Calculated values of minimum direct gap, electron affinity and ionisation energy for 9 films that contain sulfur follow. Method: r2SCAN+rVV10. Program: VASP. All structures had been relaxed with PBEsol prior to the calculations.

| crystal | crystal structure | film | minimum direct gap (eV) | electron affinity (eV) | ionisation energy (eV) |
|---|---|---|---|---|---|
| RbSO2F(001) | P2_1/m | 13.6 Å | 4.489 | 2.094 | 6.6 |
| KBiS2(11-20) | R-3m | 12.3 Å | 2.140 | 2.503 | 4.6 |
| MgZn2S3(11-20) | R3m | 3.8 Å | 3.745 | 2.942 | 6.7 |
| Mg4CdS5(100) | I-4m2 | 6.0 Å | 3.084 | 3.154 | 6.2 |
| PbS(001) | rock salt | 17.7 Å | 1.238 | 3.275 | 4.5 |
| Pb4Se3S(110) | P4/mmm | 9.1 Å | 0.927 | 3.559 | 4.5 |
| GaCuSeS(11-20) | P3m1 | 7.7 Å | 0.956 | 4.338 | 5.3 |
| Cd2SeS(110) | P4/mmm | 5.5 Å | 1.977 | 4.436 | 5.5 |
| In2TeS(100) | Pmn2_1 | 6.3 Å | 0.413 | 4.780 | 5.1 |

In2TeS(100) sits at the bottom in minimum direct gap with 0.413 eV. RbSO2F(001) sits at the top with 4.489 eV. A larger electron affinity mostly goes with a smaller minimum direct gap in this table. Cd2SeS(110) has a larger electron affinity than Pb4Se3S(110) (4.436 eV against 3.559 eV). Its minimum direct gap is nevertheless larger: 1.977 eV against 0.927 eV. Mean minimum direct gap: 1.287 eV for the 3 crystals that contain selenium, 2.518 eV for the rest.